## Table of band gap, formation energy and mean nearest-neighbour distance for crystals that contain mercury

This table records the band gap, formation energy and mean nearest-neighbour distance calculated for 7 crystals that contain mercury. VASP was used with r2SCAN+D4 throughout. The mean atomic mass was taken from the formula and was not calculated. Not all of the crystals here are known to be makeable. Calculations of this kind did not decide this, and some exist only on paper.

```
crystal,band gap (eV),mean atomic mass (u),formation energy (eV/atom),mean nearest-neighbour distance (Å)
Hg2SeS (P3m1),0.00,128.1,-0.2214,2.5999
CdHgSeS (R3m),0.19,106.0,-0.5043,2.5815
ZnCd2HgSe2S2 (R3m),0.55,89.1,-0.6632,2.4904
CdHgS2 (P-4m2),0.63,94.3,-0.5258,2.5439
ZnHgS2 (P-4m2),0.94,82.5,-0.6103,2.3921
MgHgS2 (P-4m2),1.54,72.3,-0.9660,2.4697
Hg3Bi2S2Cl8 (C2/m),3.37,91.2,-0.9186,2.5888
```

In most cases, a higher mean atomic mass went with a larger mean nearest-neighbour distance. The tendency did not hold for CdHgSeS and Hg3Bi2S2Cl8. CdHgSeS had a mean atomic mass of 106.0 u and a mean nearest-neighbour distance of 2.5815 Å, while Hg3Bi2S2Cl8 had 91.2 u and 2.5888 Å, so the higher mean atomic mass came with the smaller mean nearest-neighbour distance. The mean nearest-neighbour distance ranged from 2.3921 Å for ZnHgS2 to 2.5999 Å for Hg2SeS.